### Crystals of space group P4/nmm that contain germanium, with calculated lattice parameter a, c-axis phonon-limited resistivity at 300 K and electron–phonon coupling constant

Calculations with r2SCAN in the unnamed code gave the lattice parameter a, c-axis phonon-limited resistivity at 300 K and electron–phonon coupling constant of the 7 crystals of space group P4/nmm that contain germanium listed here.

```
crystal   a (Å)  c-axis phonon-limited resistivity at 300 K (μΩ cm)  electron–phonon coupling λ
NiPtGe   3.6409                                               14.02                        0.12
NiPdGe   3.6088                                               12.29                        0.12
ZrCoGe2  3.7801                                               28.14                        0.34
ZrNiGe2  3.7956                                               48.87                        0.37
ZrCuGe2  3.7883                                               40.73                        0.44
ZrTiGe   3.8676                                               72.88                        0.59
ZrPtGe2  3.8815                                               61.82                        0.70
```

The largest lattice parameter a was calculated for ZrPtGe2, at 3.8815 Å, and the smallest lattice parameter a for NiPdGe, at 3.6088 Å. The crystals with the larger lattice parameter a generally also had the higher c-axis phonon-limited resistivity at 300 K. Compared with ZrTiGe, ZrPtGe2 had a larger lattice parameter a, 3.8815 Å against 3.8676 Å, but a lower c-axis phonon-limited resistivity at 300 K, 61.82 μΩ cm against 72.88 μΩ cm, contrary to the tendency. For the 3 crystals that contain nickel, the mean lattice parameter a came to 3.6818 Å. The remaining crystals averaged 3.8294 Å.